The table below lists the density of states near the Fermi level and work function of 11 films with (100) faces that contain oxygen, as I calculated them with r2SCAN in VASP. For the structures I relied on a prior relaxation with PBEsol.

| crystal | crystal structure | film | DOS within 0.2 eV of the Fermi level (states/eV per atom) | work function (eV) |
|---|---|---|---|---|
| RuO2(100) | P4_2/mnm | 6.7 Å | 0.61 | 5.8 |
| Ir2SeO3(100) | – | 9 Å, Se at the surface | 0.59 | 5.1 |
| TiO(100) | C2/m | 12.3 Å | 0.58 | 3.2 |
| Ir2SO3(100) | – | 9 Å, S at the surface | 0.51 | 5.5 |
| TiNbO4(100) | Cmmm | 13.2 Å | 0.45 | 4.8 |
| NbWO4(100) | P-42_1m | 4.9 Å | 0.42 | 4.6 |
| WO2(100) | – | 10 Å, O at the surface | 0.38 | 6.0 |
| HfWO4(100) | Cmmm | 13.5 Å | 0.30 | 4.7 |
| La2CuO4(100) | I4/mmm | 4.0 Å | 0.20 | 4.4 |
| TiVO4(100) | Cmmm | 9.7 Å | 0.20 | 6.3 |
| Ca2CuCl2O2(100) | I4/mmm | 3.8 Å | 0.19 | 5.3 |

Knowing the work function of a crystal in this table tells little about its density of states near the Fermi level. No crystal here has a density of states near the Fermi level above that of RuO2(100) (0.61 states/eV per atom) or below that of Ca2CuCl2O2(100) (0.19 states/eV per atom).